The table lists the effective hole mass, Young's modulus, minimum direct gap and maximum zone-centre phonon frequency without LO shift of 10 crystals of four elements, all calculated with PBE in the unnamed code.

| crystal | hole mass (mₑ) | Young's modulus (GPa) | minimum direct gap (eV) | max. phonon at Γ, no LO shift (cm⁻¹) |
|---|---|---|---|---|
| TaAu3Se3S (R3m) | 0.461 | 41.66 | 0.9 | 355.58 |
| YScGaN3 (C2/c) | 0.290 | 229.08 | 1.0 | 614.15 |
| SiGeSn2O8 (Cmm2) | 1.568 | 277.64 | 1.2 | 783.39 |
| LiGaAsCl (I2_12_12_1) | 0.754 | 29.88 | 1.2 | 315.48 |
| Li2NbVO6 (R-3) | 1.779 | 242.20 | 1.4 | 839.18 |
| HfSiGe2O8 (Pmmm) | 1.954 | 294.46 | 1.4 | 874.51 |
| SiGe2SnO8 (P2/m) | 1.492 | 302.84 | 1.4 | 813.72 |
| KSn2BiO6 (C2/m) | 1.377 | 82.94 | 2.0 | 690.64 |
| K3PSe2S2 (Fmm2) | 1.304 | 19.06 | 2.1 | 527.42 |
| Sr4NbAlO8 (C2/m) | 3.053 | 178.91 | 2.6 | 740.13 |

The Young's modulus and the maximum zone-centre phonon frequency without LO shift largely go together: a higher Young's modulus usually comes with a higher maximum zone-centre phonon frequency without LO shift. Not every pair fits, however. Compared with K3PSe2S2, TaAu3Se3S has the higher Young's modulus, 41.66 GPa against 19.06 GPa, and still its maximum zone-centre phonon frequency without LO shift of 355.58 cm⁻¹ is lower than the 527.42 cm⁻¹ of K3PSe2S2. At 302.84 GPa, the Young's modulus of SiGe2SnO8 is the highest in the table. At the other end stands K3PSe2S2, whose Young's modulus of 19.06 GPa is the lowest.